# Calculated elastic constant C11 and formation energy of crystals that contain bismuth

Calculations were carried out with MACE at the MACE-MPA-0+D3(BJ) level for 9 crystals that contain bismuth. The elastic constant C11 and formation energy obtained are listed below.

```
crystal	C11 (GPa)	formation energy (eV/atom)
Li2NbBiO6 (R-3)	219.31	-2.0296
Bi4Sb2Se3 (P-3m1)	72.72	-0.1960
BiAsTe2 (P3m1)	74.13	-0.0981
Bi4As2Se3 (P-3m1)	75.35	-0.2277
AlGaBi2O6 (R-3)	257.75	-2.0238
BiSbI3Cl3 (P3)	19.82	-0.9371
Lu2GaBiO6 (P-6m2)	234.88	-2.7046
TiPbBi2O6 (R3)	147.36	-1.8964
LuBiS2O (P4/nmm)	137.54	-1.8756
```

- The highest elastic constant C11 in the table is found for AlGaBi2O6 (257.75 GPa), and the lowest for BiSbI3Cl3 (19.82 GPa).
- A higher formation energy is, in most cases, accompanied by a lower elastic constant C11.
- BiAsTe2 goes against this: its formation energy is higher than that of BiSbI3Cl3 (-0.0981 eV/atom against -0.9371 eV/atom), yet its elastic constant C11 is higher (74.13 GPa against 19.82 GPa).
- The 5 crystals that contain oxygen have a mean elastic constant C11 of 199.37 GPa, while the mean for the others is 60.50 GPa.